Below are surface energy, work function and mean nearest-neighbour distance of 7 films with (010) faces. All values were calculated with PBE using VASP.

```
crystal       crystal structure    film  surface energy (J/m²)  work function (eV)  mean nearest-neighbour distance (Å)
InAs(010)             rock salt  12.3 Å                   0.46                4.67                               2.7863
TaNbAsP(010)               Imm2   5.1 Å                   2.51                4.43                               2.5188
InSe(010)                  Pnnm   5.6 Å                   0.47                4.74                               2.7997
Ru2AsP(010)              Pmc2_1  19.4 Å                   1.87                4.18                               2.3046
AlAu(010)                P2_1/m   8.7 Å                   1.01                4.19                               2.5649
CuAuSn8(010)               C222   5.9 Å                   0.27                3.70                               2.7648
LaNiC2(010)                Amm2   9.1 Å                   1.52                3.38                               1.8335
```

The surface energy ranges from 0.27 J/m² for CuAuSn8(010) to 2.51 J/m² for TaNbAsP(010). Where the surface energy is higher, the mean nearest-neighbour distance is usually smaller. TaNbAsP(010) and LaNiC2(010) go against this: TaNbAsP(010) has the higher surface energy (2.51 J/m² against 1.52 J/m²), yet its mean nearest-neighbour distance is larger, 2.5188 Å against 1.8335 Å.